Density, mean nearest-neighbour distance, minimum direct gap and effective electron mass of crystals that contain tin

We collect here the density, mean nearest-neighbour distance, minimum direct gap and effective electron mass of 11 crystals that contain tin. vdW-DF-C09 calculations in SIESTA provide every value.

\begin{tabular}{lrrrrr}
\hline
crystal & structure & density (g/cm³) & mean nearest-neighbour distance (Å) & minimum direct gap (eV) & electron mass (mₑ) \\
\hline
SrHfSnPbO6 & P4/mmm & 8.235 & 2.218 & 2.012 & 0.4 \\
SnPbO2 & Cmc2\_1 & 8.508 & 2.214 & 1.395 & 0.2 \\
BaSnO2 & P4/nmm & 6.264 & 2.423 & 2.126 & 1.0 \\
Ge5SnN8 & Pm & 5.362 & 1.875 & 1.204 & 0.2 \\
SnSiO4 & Pmn2\_1 & 5.760 & 1.872 & 1.622 & 0.3 \\
SnBr2 & Pnma & 5.248 & 2.939 & 2.308 & 1.0 \\
ZrHf2SnO8 & P1 & 8.175 & 2.052 & 3.173 & 1.4 \\
MgSn3O4 & I4mm & 5.341 & 2.107 & 1.794 & 0.3 \\
GeSnN2 & Ima2 & 6.414 & 1.983 & 1.465 & 0.2 \\
Ba2TiSnO6 & Fm-3m & 6.635 & 2.164 & 2.737 & 0.4 \\
Ba2SrSn3O9 & Cmmm & 6.728 & 2.234 & 0.646 & 0.1 \\
\hline
\end{tabular}

At the top of the range in minimum direct gap stands ZrHf2SnO8 with 3.173 eV. At the bottom stands Ba2SrSn3O9 with 0.646 eV. On the whole, the minimum direct gap grows with the effective electron mass: where the effective electron mass is larger, the minimum direct gap is mostly larger too. BaSnO2 and Ba2TiSnO6 run against this trend: BaSnO2 has the larger effective electron mass (1.0 mₑ against 0.4 mₑ), yet its minimum direct gap is smaller, 2.126 eV against 2.737 eV.